# Comparing crystals of space group P1 by mean nearest-neighbour distance and density

This step of the workflow collects the mean nearest-neighbour distance and density of 8 crystals of space group P1, each calculated with r2SCAN using the unnamed plane-wave code.

| crystal | mean nearest-neighbour distance (Å) | density (g/cm³) |
|---|---|---|
| ZnGa2CdCu2S6 | 2.300 | 4.5 |
| Al2In2As3P | 2.473 | 4.5 |
| Al2GaInSbAs3 | 2.499 | 4.7 |
| Sc2AlGa4InO12 | 1.876 | 5.1 |
| In4Cu4Te3SeS4 | 2.414 | 5.5 |
| PtSi3P2 | 2.289 | 5.5 |
| BeCu2GeTe3Se | 2.396 | 5.7 |
| CaCuAuSn2 | 2.740 | 7.8 |

The two ends of the mean nearest-neighbour distance column are CaCuAuSn2, whose value of 2.740 Å is the largest, and Sc2AlGa4InO12, whose value of 1.876 Å is the smallest. For these crystals, the density does not follow the mean nearest-neighbour distance in any clear way.